**Results for crystals of space group P2_1 that contain nitrogen: shear modulus, bulk modulus and lattice parameter a**

This page collects calculated shear modulus, bulk modulus and lattice parameter a for 10 crystals of space group P2_1 that contain nitrogen. The calculations used MACE-MPA-0 as implemented in MACE.

| crystal | shear modulus (GPa) | bulk modulus (GPa) | a (Å) |
|---|---|---|---|
| Mg2SiGeN4 | 91.30 | 154.8 | 5.4707 |
| Mg2SiSnN4 | 72.46 | 136.8 | 5.7108 |
| TiNbNO3 | 72.74 | 166.4 | 4.9961 |
| Al2GaAsN2 | 54.47 | 124.4 | 5.9446 |
| HfSiN2O | 32.52 | 53.5 | 5.7769 |
| HfNbNO3 | 79.93 | 171.0 | 5.1551 |
| SiGeN2O | 69.01 | 91.8 | 5.4022 |
| Zn3WN4 | 38.30 | 96.0 | 5.6632 |
| YAlInN3 | 50.69 | 125.8 | 6.0692 |
| ZrNbNO3 | 82.18 | 176.2 | 5.1737 |

YAlInN3 has the largest lattice parameter a, at 6.0692 Å. TiNbNO3 has the smallest, at 4.9961 Å. Crystals with a higher shear modulus mostly have a smaller lattice parameter a. Mg2SiGeN4 goes against this tendency. Its shear modulus is higher than that of TiNbNO3 (91.30 GPa against 72.74 GPa), yet its lattice parameter a is larger (5.4707 Å against 4.9961 Å). The series TiNbNO3 4.9961 Å, ZrNbNO3 5.1737 Å, HfNbNO3 5.1551 Å shows no steady trend in the lattice parameter a down the group.